The band gap and ionisation energy of sheets that contain chlorine

The table below lists the band gap and ionisation energy of 9 sheets that contain chlorine. I calculated all values with LDA in Quantum ESPRESSO 7.5. The structures themselves come from an earlier relaxation with PBE+D3(BJ).

| crystal | form | band gap (eV) | ionisation energy (eV) |
|---|---|---|---|
| HfNCl | single layer | 2.2 | 6.41 |
| PdPtCl4 | 2 layers | 1.0 | 6.53 |
| ZrNCl | single layer | 1.9 | 6.92 |
| ZrHfN2Cl2 | single layer | 2.1 | 6.92 |
| AlClO | 3 layers | 5.5 | 8.02 |
| CdCl2 | 5 layers | 3.2 | 8.09 |
| HfCdCl6 | single layer | 3.5 | 8.13 |
| CaMgCl4 | 2 layers | 5.0 | 8.25 |
| YScCl6 | single layer | 4.0 | 8.40 |

If I sort the table by ionisation energy, YScCl6 comes out on top at 8.40 eV and HfNCl at the bottom at 6.41 eV. I see a general tendency for the band gap to be larger when the ionisation energy is higher. It is a tendency, not a law. ZrNCl and HfNCl break the pattern. With 6.92 eV, ZrNCl has the higher ionisation energy (against 6.41 eV for HfNCl), while its band gap of 1.9 eV is smaller than the 2.2 eV of HfNCl.